## Calculated mean nearest-neighbour distance, density and density of states at the Fermi level, crystals that contain tantalum

17 crystals that contain tantalum, each with its mean nearest-neighbour distance, density and density of states at the Fermi level. The numbers come from my PBEsol calculations in VASP.

| crystal | mean nearest-neighbour distance (Å) | density (g/cm³) | DOS at the Fermi level (states/eV per atom) |
|---|---|---|---|
| Ta3Ir3SiGe2 (P-6) | 2.50 | 15.735 | 0.871 |
| TaWCN (Cm) | 2.18 | 15.412 | 0.094 |
| TaN (P-62m) | 2.08 | 14.398 | 0.092 |
| Ta2CdMo (Heusler) | 2.83 | 13.631 | 0.257 |
| Ta2InMo (Heusler) | 2.84 | 13.485 | 1.524 |
| ErTaC2 (R-3m) | 2.28 | 12.436 | 1.761 |
| TaN (zinc blende) | 2.04 | 12.329 | 0.709 |
| Ta3Co3SiGe2 (P-6) | 2.42 | 12.195 | 0.715 |
| TaAlRu2 (Heusler) | 2.65 | 11.856 | 0.033 |
| TaWSi2Ge2 (Cm) | 2.65 | 10.709 | 0.247 |
| TaWSi3Ge (P4mm) | 2.64 | 10.127 | 0.223 |
| TaSnPb2O6 (Fm-3m) | 2.18 | 9.912 | 0.317 |
| Mg2TaBiN4 (I-4m2) | 2.19 | 8.549 | 0.095 |
| TaSiC2 (P6_3mc) | 1.96 | 7.949 | 0.350 |
| Li2TaOsO6 (R3) | 1.96 | 7.738 | 0.486 |
| TaSi2 (fluorite) | 2.60 | 7.298 | 0.803 |
| Sr2TiTaO6 (Fm-3m) | 2.14 | 6.667 | 0.207 |

The density of states at the Fermi level ranges from 0.033 states/eV per atom for TaAlRu2 to 1.761 states/eV per atom for ErTaC2. The mean nearest-neighbour distance does not track the density of states at the Fermi level here, as far as I can see.